Crystals that contain gallium compared by formation energy and elastic constant C44

This table gives calculated values of the formation energy and elastic constant C44 for 15 crystals that contain gallium, obtained with PET-OMAD-S in UPET.

```
crystal     structure  formation energy (eV/atom)  C44 (GPa)
Ga2HgTe4        I-42m                     −0.2539      17.46
Ga2In3Sb4P        R3m                     −0.0956      19.80
Ga4In3Sb7         R3m                     −0.0847      19.83
HfGaAu2       Heusler                     −0.4347      25.29
AlGa3InAs5        R3m                     −0.2940      28.64
GaIn4SbAs4      I-4m2                     −0.1698      31.82
BaMgGa3         I-4m2                     −0.3956      35.69
GaAlSb2          R-3m                      0.0308      41.12
AlGa4P4N          R3m                     −0.3922      41.51
Al2GaPN2         P3m1                     −0.6398      62.57
SrGa2Ir3       P6/mmm                     −0.4603      82.91
GaInN2          I-42d                     −0.2874     102.65
ScGaN2         P4/mmm                     −1.0551     160.85
Sc4GaN5        I4/mmm                     −1.6848     162.09
Al6GaBN8        P-42m                     −1.2526     170.93
```

In most of the table, where the elastic constant C44 is higher, the formation energy is lower. Compare GaAlSb2 (elastic constant C44 41.12 GPa, formation energy 0.0308 eV/atom) with Ga2HgTe4 (elastic constant C44 17.46 GPa, formation energy −0.2539 eV/atom). The elastic constant C44 is higher for GaAlSb2, but the formation energy is higher, contrary to the tendency. Of the crystals in the table, 6 contain nitrogen. Their mean formation energy is −0.8853 eV/atom, against −0.2398 eV/atom for the remaining crystals.